Below are the density of states near the Fermi level and work function of 9 films with (010) faces. Each value was computed with PBE in GPAW 26.7.0 with local orbitals.

| crystal | crystal structure | film | DOS within 0.2 eV of the Fermi level (states/eV per atom) | work function (eV) |
|---|---|---|---|---|
| TaNbSe3(010) | P2_1/m | 6.9 Å | 0.471 | 4.78 |
| Ta2AsP(010) | Imm2 | 6.8 Å | 0.500 | 4.75 |
| Al3CoCuRu(010) | Amm2 | 6.2 Å | 0.624 | 4.73 |
| SiC(010) | Cm | 7.0 Å | 0.176 | 4.62 |
| HfVSi4(010) | Amm2 | 7.1 Å | 0.418 | 4.54 |
| TaNb5P6(010) | Imm2 | 5.0 Å | 0.910 | 4.53 |
| TiNbO4(010) | Cmmm | 10.2 Å | 0.578 | 4.44 |
| TiTaNbC3(010) | Imm2 | 8.9 Å | 0.274 | 3.73 |
| RbBaSr2Mg4(010) | – | 8 Å, Rb at the surface | 0.872 | 2.43 |

The table shows no clear relation between work function and density of states near the Fermi level. The density of states near the Fermi level is highest for TaNb5P6(010) (0.910 states/eV per atom) and lowest for SiC(010) (0.176 states/eV per atom).